# Crystals that contain silver: calculated net spin moment per atom, Fermi velocity and formation energy

Table 1 lists the net spin moment per atom, Fermi velocity and formation energy of 8 crystals that contain silver. I calculated all values with PBEsol in SIESTA 5.4.2.

```
crystal           net moment per atom (μB)  mean Fermi velocity (×10⁵ m/s)  formation energy (eV/atom)
NiAg2Rh (P4/mmm)                       0.3                           2.656                        0.34
CoAg (WC type)                         0.9                           2.913                        0.49
VAgSeO (Pmm2)                          0.5                           2.917                       -0.79
CoCuAg2 (P2/m)                         0.4                           2.950                        0.37
CoAg (CsCl type)                       0.8                           3.205                        0.58
CoAg (R-3m)                            0.9                           3.223                        0.48
Al2CoAg (P4mm)                         0.2                           4.308                       -0.11
TiAlAg2 (P4/mmm)                       0.2                           5.096                       -0.06
```

Of the crystals in the table, 5 contain cobalt. Their net spin moment per atom averages 0.6 μB, against 0.3 μB for all others. I observe a general tendency for the net spin moment per atom to be larger in crystals whose formation energy is higher, with some exceptions. This does not hold for NiAg2Rh and VAgSeO. Although NiAg2Rh has the higher formation energy (0.34 eV/atom against -0.79 eV/atom), its net spin moment per atom (0.3 μB) is smaller than that of VAgSeO (0.5 μB).